## Data set: gap between filled and empty levels and maximum atomic spin moment of point defects in crystals that contain oxygen

This data set lists the gap between filled and empty levels and maximum atomic spin moment of 7 point defects in crystals that contain oxygen. All values were calculated with PBEsol0 in the unnamed plane-wave code. All structures were relaxed with PBE in an earlier step, and were not relaxed again for these calculations.

```
crystal	crystal structure	defect	gap between filled and empty levels (eV)	max. spin moment of an atom (μB)
LaCuO2	R-3m	12.5% Zn	0.889	0.111
Ga2MoO6	P4_2/mnm	Si-doped, cell of 36 atoms	1.299	0.515
MgZnW2O8	P2	Cl-doped, cell of 24 atoms	2.608	0.355
Si3GeO8	P2/m	N-doped, cell of 48 atoms	3.678	0.610
Y2Si2O7	C2/m	Si vacancy, cell of 32 atoms	3.516	0.908
Zr3HfO8	P-4m2	Nb-doped, cell of 48 atoms	2.417	0.474
LaYAl2O6	R32	Sn-doped, cell of 40 atoms	2.005	0.146
```

Across the set, maximum atomic spin moment ranges from 0.111 μB for LaCuO2 with 12.5% Zn to 0.908 μB for the Si vacancy in Y2Si2O7. In most cases, the entries with a larger maximum atomic spin moment are also those with a larger gap between filled and empty levels. One counter-example is Si-doped Ga2MoO6, whose maximum atomic spin moment of 0.515 μB is larger than the 0.355 μB of Cl-doped MgZnW2O8. Even so, its gap between filled and empty levels is smaller, at 1.299 eV compared with 2.608 eV.